Each row of the table is one of 7 crystals of space group R-3m. The columns give the formation energy and density of states near the Fermi level. These are results of r2SCAN calculations in the unnamed plane-wave code.

```
crystal,formation energy (eV/atom),DOS within 0.2 eV of the Fermi level (states/eV per atom)
Ac4LiHgGe2,-0.48,0.9
Y4CdAgHg2,-0.50,0.6
TiAl,-0.20,1.0
ScVN2,-1.68,0.5
In2Ni3S2,-0.50,0.4
ZrNb3C4,-0.80,0.3
Zr2AlRh4Sb,-0.90,0.4
```

The highest formation energy in the table belongs to TiAl, at −0.20 eV/atom. The lowest belongs to ScVN2, at −1.68 eV/atom. Crystals with a higher density of states near the Fermi level mostly have a higher formation energy as well. Compare ScVN2 with ZrNb3C4. ScVN2 has a density of states near the Fermi level of 0.5 states/eV per atom, ZrNb3C4 one of 0.3 states/eV per atom. Still, ScVN2 has a lower formation energy, with −1.68 eV/atom against −0.80 eV/atom.